Computed minimum direct gap, ionisation energy and electron affinity of sheets that contain lead

For 10 sheets that contain lead I computed minimum direct gap, ionisation energy and electron affinity at the r2SCAN+rVV10 level in VASP 6.6.1. The table gives the values. For the structures, I used those obtained earlier by relaxation with rev-vdW-DF2.

```json
[
  {"crystal": "GePbO2", "form": "single layer", "minimum direct gap (eV)": 3.21, "ionisation energy (eV)": 4.9, "electron affinity (eV)": 2.173},
  {"crystal": "PbO", "form": "4 layers", "minimum direct gap (eV)": 2.25, "ionisation energy (eV)": 4.8, "electron affinity (eV)": 2.657},
  {"crystal": "PbC2O4", "form": "2 layers", "minimum direct gap (eV)": 3.23, "ionisation energy (eV)": 6.0, "electron affinity (eV)": 2.732},
  {"crystal": "SnPbO2", "form": "2 layers", "minimum direct gap (eV)": 2.34, "ionisation energy (eV)": 4.4, "electron affinity (eV)": 2.801},
  {"crystal": "Sn2PbO3", "form": "2 layers", "minimum direct gap (eV)": 2.45, "ionisation energy (eV)": 4.7, "electron affinity (eV)": 3.022},
  {"crystal": "PbBr2", "form": "3 layers", "minimum direct gap (eV)": 3.06, "ionisation energy (eV)": 7.2, "electron affinity (eV)": 4.196},
  {"crystal": "PbBrF", "form": "2 layers", "minimum direct gap (eV)": 3.20, "ionisation energy (eV)": 7.4, "electron affinity (eV)": 4.207},
  {"crystal": "PbSb2Te4", "form": "single layer", "minimum direct gap (eV)": 1.19, "ionisation energy (eV)": 5.3, "electron affinity (eV)": 4.255},
  {"crystal": "PbBi2Te4", "form": "parallel, Te over a deeper Te", "minimum direct gap (eV)": 0.80, "ionisation energy (eV)": 5.2, "electron affinity (eV)": 4.384},
  {"crystal": "PbBi2Se4", "form": "2 layers", "minimum direct gap (eV)": 0.71, "ionisation energy (eV)": 5.8, "electron affinity (eV)": 5.072}
]
```

The largest electron affinity in the table belongs to PbBi2Se4 (5.072 eV), the smallest to GePbO2 (2.173 eV). Sorting by minimum direct gap shows a tendency: the crystals with a larger minimum direct gap mostly have a smaller electron affinity. PbBrF and PbO are an exception. PbBrF has the larger minimum direct gap (3.20 eV against 2.25 eV). Yet its electron affinity is larger, at 4.207 eV against 2.657 eV. A pair with similar minimum direct gap but distinct electron affinity is PbC2O4 (3.23 eV, 2.732 eV) and PbBrF (3.20 eV, 4.207 eV). Averaged over the 5 crystals that contain oxygen, the electron affinity is 2.677 eV, against 4.423 eV for the remaining ones.